Calculations with PBE+D2 in Quantum ESPRESSO give the maximum atomic spin moments for the 12 crystals that contain oxygen in the table below. Before these calculations, the structures were relaxed with a different method, PBE. Unlike the other columns, the mean atomic mass needs no calculation of this kind, since the formula alone fixes it.

| crystal | structure | mean atomic mass (u) | max. spin moment of an atom (μB) |
|---|---|---|---|
| LiMnC2O6 | R32 | 18.19 | 3.542 |
| FeCuC2O6 | R-3 | 23.94 | 3.695 |
| Mn4S3O3 | R32 | 36.39 | 3.614 |
| LiFeC2O6 | R32 | 18.28 | 3.841 |
| VO2 | I4/m | 27.65 | 0.803 |
| VO2 | Pnma | 27.65 | 0.777 |
| Li2Fe3TeO8 | P6_3mc | 31.21 | 3.560 |
| MnCoSO | Cm | 40.48 | 3.614 |
| V2O3 | R-3c | 29.98 | 0.901 |
| LiVC2O6 | R32 | 17.79 | 1.565 |
| VO2 | P4_2/mnm | 27.65 | 0.841 |
| VO2 | rutile | 27.65 | 0.841 |

Of all the crystals in the table, LiFeC2O6 has the largest maximum atomic spin moment, 3.841 μB, and VO2 (Pnma) the smallest, 0.777 μB. In this table, the maximum atomic spin moment and the mean atomic mass show no clear relation to each other. The 6 crystals that contain vanadium have a mean maximum atomic spin moment of 0.955 μB, the others one of 3.644 μB. With maximum atomic spin moments of 3.560 μB and 3.614 μB, Li2Fe3TeO8 and MnCoSO are almost alike in this respect, yet the mean atomic mass is 31.21 u for the one and 40.48 u for the other.